Calculated values of formation energy and net spin moment per atom are tabulated for 9 crystals that contain cobalt. The method is PBE and the program VASP.

<table>
<tr><th>crystal</th><th>structure</th><th>formation energy (eV/atom)</th><th>net moment per atom (μB)</th></tr>
<tr><td>YGa8Co4</td><td>I4/mmm</td><td>-0.35</td><td>0.0</td></tr>
<tr><td>Sc6Tl16Co7</td><td>I4/mmm</td><td>0.14</td><td>0.0</td></tr>
<tr><td>TiAl2Co</td><td>R-3m</td><td>-0.18</td><td>0.2</td></tr>
<tr><td>Co3PtSiGe</td><td>Pm</td><td>-0.29</td><td>0.3</td></tr>
<tr><td>HfCd8Co4</td><td>I4/mmm</td><td>0.22</td><td>0.4</td></tr>
<tr><td>Ba2CoNiO5</td><td>P4/mmm</td><td>-1.69</td><td>0.5</td></tr>
<tr><td>CoNi2Pd</td><td>P4/mmm</td><td>0.02</td><td>0.8</td></tr>
<tr><td>Cr6Co16Ge7</td><td>Fm-3m</td><td>0.04</td><td>0.8</td></tr>
<tr><td>FeCo7</td><td>P4/mmm</td><td>0.02</td><td>1.7</td></tr>
</table>

Across this table, the formation energy gives no clear guide to the net spin moment per atom.